Calculated Fermi velocities of crystals of space group P3m1

Values of Fermi velocities for 7 crystals of space group P3m1 are given below. They were calculated with CP2K 2026.2 at the PBE level. The crystal structures were relaxed beforehand with PBEsol. The mean atomic mass needs no calculation. It is fixed by the formula.

| crystal | mean Fermi velocity (×10⁵ m/s) | mean atomic mass (u) |
|---|---|---|
| GaAgO2 | 1.32 | 52.40 |
| GeSnPbC | 6.93 | 102.64 |
| WMoB | 5.78 | 96.87 |
| Co2TeO | 2.06 | 65.37 |
| ZnCdNF | 2.86 | 52.70 |
| TiWC | 2.23 | 81.24 |
| TaNbP2 | 2.05 | 83.95 |

Crystals with a higher Fermi velocity mostly have a higher mean atomic mass as well. An exception: ZnCdNF has a higher Fermi velocity than TaNbP2 (2.86 ×10⁵ m/s against 2.05 ×10⁵ m/s), yet its mean atomic mass of 52.70 u is lower than the 83.95 u of TaNbP2. The Fermi velocity ranges from 1.32 ×10⁵ m/s for GaAgO2 to 6.93 ×10⁵ m/s for GeSnPbC.